# Effective electron mass and band gap of crystals that contain oxygen

With PBEsol+D3(BJ) in Quantum ESPRESSO, the effective electron mass and band gap were calculated for 7 crystals that contain oxygen. The table collects the results. The geometries come from an earlier relaxation with PBEsol. Compared with measurements, band gaps from PBEsol+D3(BJ) are usually too small.

| crystal | electron mass (mₑ) | band gap (eV) |
|---|---|---|
| Mg3ZnSi2O8 (P-3m1) | 0.39 | 4.03 |
| KLaO2 (R-3m) | 0.83 | 3.76 |
| NaInO2 (R-3m) | 0.27 | 1.99 |
| MgZn2O3 (Cmc2_1) | 0.23 | 1.44 |
| CdAl2O4 (spinel) | 0.30 | 2.71 |
| Mg3ZnSiGeO8 (P3m1) | 0.36 | 3.35 |
| SnSiO4 (P2_1) | 0.59 | 3.13 |

On the whole, effective electron mass follows band gap: where the band gap is larger, the effective electron mass tends to be larger. For Mg3ZnSi2O8 and KLaO2 the tendency is reversed: band gap 4.03 eV against 3.76 eV, effective electron mass 0.39 mₑ against 0.83 mₑ, so Mg3ZnSi2O8 has the larger band gap but the smaller effective electron mass. At the top end of the band gap range stands Mg3ZnSi2O8 with 4.03 eV. The bottom end is MgZn2O3 with 1.44 eV.